## Calculated maximum zone-centre phonon frequency without LO shift, mean nearest-neighbour distance, transverse speed of sound and elastic constant C12 of crystals that contain sulfur

The table lists maximum zone-centre phonon frequency without LO shift, mean nearest-neighbour distance, transverse speed of sound and elastic constant C12 for 11 crystals that contain sulfur, calculated with SevenNet-l3i5 in SevenNet 0.13.0.

```
crystal	structure	max. phonon at Γ, no LO shift (cm⁻¹)	mean nearest-neighbour distance (Å)	transverse speed of sound (km/s)	C12 (GPa)
BaCaW2S6	P4/mmm	510.12	2.57	2.08	81
AlGaS3	R-3	376.90	2.40	2.78	78
Mg5Te4S	R3m	323.30	2.71	1.96	26
Mg5TeS4	I4/m	299.23	2.54	3.41	42
Zn6Te4SeS	P3	276.59	2.52	1.90	39
CdS	wurtzite	272.60	2.57	1.81	46
Mg4Te2SeS	P4/mmm	272.11	2.75	2.58	36
Cd4TeSeS2	P3m1	266.94	2.62	1.63	38
ZnCd5Se3S3	P3m1	265.72	2.57	1.75	41
Cd2SeS	P3m1	242.74	2.60	1.73	42
Cd2HgSe2S	I-4m2	232.41	2.64	1.55	30
```

Elastic constant C12 ranges from 26 GPa for Mg5Te4S to 81 GPa for BaCaW2S6. Crystals with a higher elastic constant C12 mostly have a smaller mean nearest-neighbour distance. Against this tendency, the elastic constant C12 of BaCaW2S6 exceeds that of Zn6Te4SeS (81 GPa against 39 GPa), while its mean nearest-neighbour distance is larger: 2.57 Å against 2.52 Å. Mean elastic constant C12: 38 GPa for the 6 crystals that contain selenium, 55 GPa for the rest.